This entry records the minimum direct gaps of 6 crystals that contain sulfur. The values came from CAM-B3LYP calculations run in VASP. Before these runs, the structures had been relaxed using PBEsol. The column for mean atomic mass came from the chemical formula alone, not from any calculation.

```
crystal	structure	mean atomic mass (u)	minimum direct gap (eV)
Mg3Be2Se4S	I-4m2	44	7.3
Zn3Be2Se4S	I-4m2	56	6.4
Be2Cd3Se4S	I-4m2	70	5.3
ScInAu2S4	P222_1	85	4.8
Be2Hg3Se4S	I-4m2	97	3.8
HgS	wurtzite	116	2.9
```

Ranking by mean atomic mass gave the list by minimum direct gap turned upside down, with no exceptions. At the top of the range for minimum direct gap stood Mg3Be2Se4S with 7.3 eV, and at the bottom stood HgS with 2.9 eV.